Here are 9 crystals of space group P-4m2 with their band gap, lattice parameter c and refractive index at 193 nm, calculated with r2SCAN using VASP 6.6.1.

```
crystal	band gap (eV)	c (Å)	refractive index at 193 nm
CdSnP2	0.31	6.016	1.46
CdPbP2	0.00	6.010	1.38
CdGeP2	0.00	5.956	1.47
CdSiP2	0.74	5.948	1.64
InCuSe2	0.00	5.778	1.88
Fe4Co2SiGe	0.00	5.631	2.17
TlCuS2	0.00	5.598	1.97
ScCuS2	1.49	5.304	1.77
YCuS2	1.61	5.238	2.17
```

Broadly speaking, a crystal with a higher refractive index at 193 nm has a smaller lattice parameter c, but the pattern is not strict. Fe4Co2SiGe doesn't follow this. Its refractive index at 193 nm is higher than that of ScCuS2 (2.17 against 1.77), yet its lattice parameter c, 5.631 Å, is larger than the 5.304 Å of ScCuS2. Taking the 4 crystals that contain cadmium, the mean refractive index at 193 nm is 1.49, against 1.99 for the rest. With one element moving down its group, as in CdSiP2 1.64, CdGeP2 1.47, CdSnP2 1.46, CdPbP2 1.38, the refractive index at 193 nm falls throughout.